**Crystals that contain cobalt: elastic constant C12, longitudinal speed of sound and shear modulus**

The data cover 12 crystals that contain cobalt. Their elastic constant C12, longitudinal speed of sound and shear modulus were computed in MACE at the MACE-MPA-0 level.

```
crystal,structure,C12 (GPa),longitudinal speed of sound (km/s),shear modulus (GPa)
LaGa5Co,P4/mmm,30,4.558,51
Li2MnCoP2,P-4m2,51,5.759,44
CoAgRu2,P6/mmm,110,4.653,48
Al2Co2Cu,P3m1,113,5.690,48
TaCo2Ag,P4/mmm,116,5.068,81
AlCo4Ge3,R3,118,6.003,91
CoNiCu3Pt,P3m1,130,4.749,64
TiCo6Mo,P-6m2,140,5.980,90
TiCo4Mo,F-43m,140,5.471,61
Co2NiRh,P3m1,161,5.955,98
AlFeCo2,Heusler,180,7.024,100
TaCoRe,P3m1,201,4.515,58
```

Crystals with a higher elastic constant C12 mostly have a higher shear modulus as well. This is a tendency, and exceptions occur. Against the trend, the shear modulus of TaCoRe is lower than that of AlCo4Ge3, at 58 GPa against 91 GPa. This holds although the elastic constant C12 of TaCoRe is higher, at 201 GPa against 118 GPa. The elastic constant C12 ranges from 30 GPa for LaGa5Co to 201 GPa for TaCoRe.